Elemental crystals and their calculated density of states near the Fermi level and Fermi velocity

We calculated the density of states near the Fermi level and Fermi velocity of 10 elemental crystals with revPBE, using Elk 10.4.9, and the results are collected in the following table. These calculations were performed on structures relaxed earlier with PBE.

| crystal | DOS within 0.2 eV of the Fermi level (states/eV per atom) | mean Fermi velocity (×10⁵ m/s) |
|---|---|---|
| Pd (fcc) | 2.24 | 2.74 |
| Ni (fcc) | 1.66 | 2.86 |
| Ti (fcc) | 1.70 | 3.38 |
| Co (fcc) | 1.17 | 3.76 |
| Fe (fcc) | 1.45 | 3.81 |
| Pt (fcc) | 1.89 | 4.11 |
| Ru (fcc) | 1.11 | 6.64 |
| Cu (fcc) | 0.31 | 10.76 |
| Al (P6_3/mmc) | 0.41 | 12.99 |
| Au (fcc) | 0.29 | 13.25 |

The density of states near the Fermi level ranges from 0.29 states/eV per atom for Au to 2.24 states/eV per atom for Pd. Crystals with a higher Fermi velocity tend to have a lower density of states near the Fermi level. One departure from the trend involves Pt and Ni: Pt has the higher Fermi velocity of the two (4.11 ×10⁵ m/s versus 2.86 ×10⁵ m/s) but the higher density of states near the Fermi level (1.89 states/eV per atom versus 1.66 states/eV per atom).